**Computed minimum direct gap, effective electron mass and volume per atom of crystals that contain lanthanum**

The table lists 12 crystals that contain lanthanum with their minimum direct gap, effective electron mass and volume per atom. We calculated these values with PBE, using CP2K. The calculations do not produce the mean atomic mass. We obtain it from the formula of each crystal.

```
crystal	minimum direct gap (eV)	electron mass (mₑ)	mean atomic mass (u)	volume per atom (Å³)
NaLaSO (P4/nmm)	3.027	0.4	52.5	20.3
LaYCu2O4 (C2/m)	2.643	0.7	52.4	17.2
La3ScO6 (Cm)	3.223	0.7	55.8	16.9
LaNb2AlO8 (Cm)	3.149	1.4	40.0	14.9
KLaSn2O6 (Amm2)	1.176	0.2	51.1	14.1
La4Hf3O12 (R-3)	4.403	1.3	67.5	13.8
La2Ti2O7 (Fd-3m)	2.774	0.9	44.1	13.2
KLaHfTiO6 (F-43m)	2.242	0.6	50.0	13.0
LaF3 (Fm-3m)	6.391	0.9	49.0	12.8
NaLaHfTiO6 (F-43m)	2.297	0.6	48.4	12.7
KLaZnH6 (P3m1)	1.751	0.4	27.7	11.4
La2ScAl3O9 (Cmmm)	2.425	0.8	36.5	10.6
```

The volume per atom reaches its maximum of 20.3 Å³ for NaLaSO. Its minimum, 10.6 Å³, belongs to La2ScAl3O9. Crystals with a larger volume per atom tend to have a higher mean atomic mass. The trend is not strict. LaNb2AlO8 and KLaHfTiO6 form an exception. LaNb2AlO8 leads in volume per atom, with 14.9 Å³ against 13.0 Å³. Its mean atomic mass is lower nonetheless, with 40.0 u against 50.0 u.